## Crystals of space group C222 that contain oxygen: calculated lattice parameter c, lattice parameter b and effective electron mass

The table that follows reports the lattice parameter c, lattice parameter b and effective electron mass of 6 crystals of space group C222 that contain oxygen, each calculated with WC in SIESTA 5.4.2.

```
crystal	c (Å)	b (Å)	electron mass (mₑ)
GeC2O6	5.1767	8.17	0.79
Zr2HfTiO8	5.5711	10.41	0.78
Zr3HfO8	5.6597	10.63	0.60
Si2GeO6	5.6738	9.01	0.68
HfSi2O6	5.9798	9.81	0.57
Ti2SnO6	6.4294	10.15	3.04
```

The largest effective electron mass in the table belongs to Ti2SnO6 (3.04 mₑ), and the smallest belongs to HfSi2O6 (0.57 mₑ). Within this table, the effective electron mass and the lattice parameter b show no clear relation to each other.

The mean effective electron mass is 0.65 mₑ among the 3 crystals that contain hafnium and 1.50 mₑ among the rest. GeC2O6 and Zr2HfTiO8 have nearly the same effective electron mass (0.79 mₑ and 0.78 mₑ), but their lattice parameter b differs clearly, at 8.17 Å and 10.41 Å.